# Elastic constant C44, elastic constant C33 and mean nearest-neighbour distance for a set of crystals that contain tungsten

The table below lists the elastic constant C44, elastic constant C33 and mean nearest-neighbour distance of 10 crystals that contain tungsten, as calculated with PET-MAD-S 1.6 in UPET.

\begin{tabular}{lrrr}
\hline
crystal & C44 (GPa) & C33 (GPa) & mean nearest-neighbour distance (Å) \\
\hline
WMoSi2Ge2 (P4mm) & 161.29 & 411.41 & 2.61 \\
TaW3CN3 (P3m1) & 111.16 & 660.40 & 2.17 \\
RuWN2 (P6\_3/mmc) & 93.56 & 435.71 & 2.14 \\
Al5W (P6\_322) & 90.15 & 273.25 & 2.74 \\
IrWO6 (P4/mmm) & 65.87 & 567.95 & 1.88 \\
W2MoN3 (P3m1) & 38.14 & 579.69 & 1.97 \\
Sr2WMoO8 (I-4) & 33.07 & 105.16 & 1.91 \\
ReWS6 (P4/mmm) & 14.18 & 291.08 & 2.32 \\
Cs4WSnCl12 (P4/mmm) & 9.00 & 16.40 & 2.69 \\
Li6WSiS8 (P-42m) & 2.74 & 27.28 & 2.26 \\
\hline
\end{tabular}

With 161.29 GPa, WMoSi2Ge2 shows the highest elastic constant C44 of the set, while Li6WSiS8, with 2.74 GPa, shows the lowest. Taken as a whole, the data suggest that a higher elastic constant C33 is usually accompanied by a higher elastic constant C44. An exception is W2MoN3 compared with WMoSi2Ge2: its elastic constant C33 is higher, 579.69 GPa against 411.41 GPa, yet its elastic constant C44, 38.14 GPa, is lower than the 161.29 GPa of WMoSi2Ge2. Such calculations leave open whether all of these crystals are accessible in practice. Some of them exist only as theoretical structures.